Below are the outward shift of the neighbours, defect formation energy and maximum shift of a host atom of 14 point defects in crystals that contain silicon, obtained from PBE calculations in GPAW 26.7.0.

```
crystal,crystal structure,defect,mean outward shift of neighbours (Å),defect formation energy (eV),max. shift of a host atom (Å)
SiGeS4,I-4,"Si vacancy, cell of 29 atoms",-0.533,3.53,0.934
Si2Ge3Sn,Imm2,"Ge vacancy (next to 2 Ge and 2 Sn), cell of 29 atoms",-0.373,1.52,0.506
SiGe4,C2/m,"Si vacancy, cell of 29 atoms",-0.279,2.41,0.359
Si5Ge3,Cm,"Si vacancy (site 4 of 5), cell of 31 atoms",-0.262,2.89,0.349
Si4GeC3,P-43m,"C-on-Si antisite, cell of 32 atoms",-0.260,3.05,0.270
SiGe7,Cm,"Ge vacancy (site 6 of 7), cell of 31 atoms",-0.152,2.17,0.353
Ti7NiSi8,Cm,"Ti vacancy (site 4 of 5), cell of 31 atoms",-0.136,2.99,0.282
Si2GeSn,P-4m2,"Si-on-Ge antisite, cell of 32 atoms",-0.052,0.01,0.052
Si7Ge,P-43m,"Si-on-Ge antisite, cell of 32 atoms",-0.043,-0.09,0.043
Si4Ge2SnC3,P3m1,"Si-on-Ge antisite (3-fold site), cell of 30 atoms",-0.038,-0.27,0.050
Zr2SiGeO8,I-4,"Ge-on-Zr antisite (site 2 of 2), cell of 24 atoms",-0.034,8.32,0.106
W3MoSi8,Pmmm,"Si vacancy (next to 2 Mo, 5 Si and 3 W), cell of 23 atoms",-0.022,2.68,0.124
Si9Ge,Cm,"Ge-on-Si antisite (site 7 of 9), cell of 30 atoms",0.043,-0.03,0.045
ZrHfSi2O8,I-4,"Si vacancy (site 1 of 2), cell of 23 atoms",0.212,13.25,0.223
```

- The Si vacancy in SiGeS4 has the largest maximum shift of a host atom in the table, at 0.934 Å, and the Si-on-Ge antisite in Si7Ge the smallest, at 0.043 Å.
- Crystals with a larger outward shift of the neighbours tend to have a smaller maximum shift of a host atom.
- One departure from this trend concerns the Si vacancy in ZrHfSi2O8 and the Si-on-Ge antisite in Si7Ge. Although the outward shift of the neighbours of the Si vacancy in ZrHfSi2O8 is larger (0.212 Å versus -0.043 Å), its maximum shift of a host atom is larger (0.223 Å versus 0.043 Å).